### Minimum direct gaps of crystals of space group R3

Calculated values (HSEsol, VASP 6.6.1) of the minimum direct gaps for 8 crystals of space group R3 follow. The crystal structures were relaxed beforehand with PBEsol. The formula alone determines the mean atomic mass given in the table.

\begin{tabular}{lrr}
\hline
crystal & mean atomic mass (u) & minimum direct gap (eV) \\
\hline
NaNb2HO6 & 30.6 & 4.30 \\
NaLiNb2O6 & 31.2 & 4.51 \\
ScAlO3 & 24.0 & 6.26 \\
Al2GaInO6 & 33.5 & 5.07 \\
AlBiO3 & 56.8 & 3.77 \\
ZnSiBi2O6 & 60.7 & 4.26 \\
ScGaIn2O6 & 44.0 & 4.09 \\
AlGa7As6P2 & 64.2 & 0.25 \\
\hline
\end{tabular}

- Minimum direct gap ranges from 0.25 eV for AlGa7As6P2 to 6.26 eV for ScAlO3.
- Mean atomic mass and minimum direct gap tend to move in opposite directions in this table.
- Compare Al2GaInO6 with NaNb2HO6: mean atomic mass 33.5 u against 30.6 u, minimum direct gap 5.07 eV against 4.30 eV. The mean atomic mass of Al2GaInO6 is higher, yet its minimum direct gap is larger.
- Mean minimum direct gap: 3.14 eV for the 3 crystals that contain gallium, 4.62 eV for the rest.

Whether each of these crystals can be made is not shown by such calculations. Some of them exist only on paper.